The table below lists the formation energy and volume per atom of 10 crystals that contain zirconium, all calculated with PBEsol in VASP 6.6.1.

```
crystal     structure  formation energy (eV/atom)  volume per atom (Å³)
ZrTiO4          F-43m                      −3.129                  27.3
ZrTiSe4         P-4m2                      −0.928                  22.0
ZrVTeS7            P1                      −0.661                  19.2
Zr2TiMoSi8       Amm2                      −0.581                  15.1
ZrHfW2N4O4         Cm                      −1.777                  13.8
CaZrC4            P-1                      −0.012                  12.7
Zr7WN8          P-3m1                      −1.416                  11.9
ZrTa2N3         P-6m2                      −1.239                  11.1
ZrNbN2           C2/m                      −1.623                  11.1
Zr2TaGeO8       P-4m2                      −2.754                  10.8
```

At the top of the range for formation energy stood CaZrC4 with −0.012 eV/atom, and at the bottom stood ZrTiO4 with −3.129 eV/atom. No clear tendency linked the formation energy to the volume per atom among these crystals.